Exercise: formation energy, density and mean nearest-neighbour distance across crystals that contain chlorine

The table below lists the calculated formation energy, density and mean nearest-neighbour distance of 12 crystals that contain chlorine, obtained with SevenNet-0+D3(BJ) in SevenNet. Mean atomic masses need no calculation of this kind, since they follow from the formula.

\begin{tabular}{lrrrrr}
\hline
crystal & structure & formation energy (eV/atom) & density (g/cm³) & mean atomic mass (u) & mean nearest-neighbour distance (Å) \\
\hline
PrBiTe2Cl2 & P4mm & -1.36 & 6.67 & 112.7 & 2.912 \\
Cs2InAgCl6 & Fm-3m & -1.57 & 3.99 & 70.1 & 2.801 \\
Cd2PCl & P3m1 & -0.38 & 4.30 & 72.8 & 2.537 \\
CdCl2 & R-3m & -1.25 & 3.99 & 61.1 & 2.660 \\
Cs2AlInCl6 & Fm-3m & -1.80 & 3.36 & 62.0 & 2.704 \\
Bi2BrClO2 & P2\_1/m & -1.40 & 7.95 & 94.2 & 2.585 \\
Cs2GePbCl6 & Fm-3m & -1.60 & 3.83 & 75.8 & 2.904 \\
CuAuICl & Pmm2 & -0.18 & 7.68 & 105.7 & 2.566 \\
Cs2TiBr2Cl4 & Imm2 & -1.96 & 3.57 & 68.4 & 2.687 \\
Mg2Br3Cl & P2/m & -1.83 & 3.47 & 54.0 & 2.603 \\
BiSCl & Pnma & -0.83 & 6.07 & 92.2 & 2.736 \\
Au2BrCl & I4\_1md & -0.21 & 7.91 & 127.3 & 2.357 \\
\hline
\end{tabular}

If the rows are compared pairwise, the one with the higher formation energy usually also has the higher density. Against the tendency, Cd2PCl combines a higher formation energy than Bi2BrClO2 (-0.38 eV/atom against -1.40 eV/atom) with a density that is lower (4.30 g/cm³ against 7.95 g/cm³). We find a further exception in Cs2AlInCl6 and Cs2TiBr2Cl4. Although Cs2AlInCl6 has the higher formation energy of the two, -1.80 eV/atom compared with -1.96 eV/atom, its density (3.36 g/cm³) is lower than that of Cs2TiBr2Cl4 (3.57 g/cm³). Averaged over the 4 crystals that contain caesium, the formation energy comes to -1.73 eV/atom, compared with -0.93 eV/atom for the rest. The formation energy ranges from -1.96 eV/atom for Cs2TiBr2Cl4 up to -0.18 eV/atom for CuAuICl.